We calculated density and volume per atom for 13 crystals of space group Fm-3m with MACE-MPA-0, using MACE 0.3.16, and put the results in the table below. The mean atomic mass is fixed by the formula alone and isn't an output of the calculations.

| crystal | mean atomic mass (u) | density (g/cm³) | volume per atom (Å³) |
|---|---|---|---|
| Rb2MoCl6 | 53.29 | 2.861 | 30.93 |
| MnNi6O8 | 35.67 | 5.845 | 10.13 |
| Sr2TaInO6 | 56.70 | 6.666 | 14.12 |
| Au3Bi | 199.97 | 15.814 | 21.00 |
| Ru3Mo | 99.79 | 11.192 | 14.81 |
| NaLuZr2O6 | 47.64 | 5.606 | 14.11 |
| K2TaAsO6 | 43.01 | 6.023 | 11.86 |
| Cs2AgBiBr6 | 106.21 | 4.605 | 38.30 |
| V2CdO6 | 34.48 | 4.833 | 11.85 |
| Sr2MgReSe6 | 85.96 | 5.437 | 26.25 |
| ScTaPb2O6 | 73.63 | 8.823 | 13.86 |
| SrCaRu2O6 | 42.58 | 5.697 | 12.41 |
| CaLaAl2O6 | 32.89 | 5.008 | 10.91 |

The largest volume per atom in the table belongs to Cs2AgBiBr6, at 38.30 Å³, and the smallest to MnNi6O8, at 10.13 Å³. Roughly speaking, crystals with a higher mean atomic mass tend to have a larger volume per atom too. Ru3Mo and Rb2MoCl6 don't follow the trend. The mean atomic mass of Ru3Mo is 99.79 u, that of Rb2MoCl6 53.29 u, yet Ru3Mo has the smaller volume per atom: 14.81 Å³ against 30.93 Å³.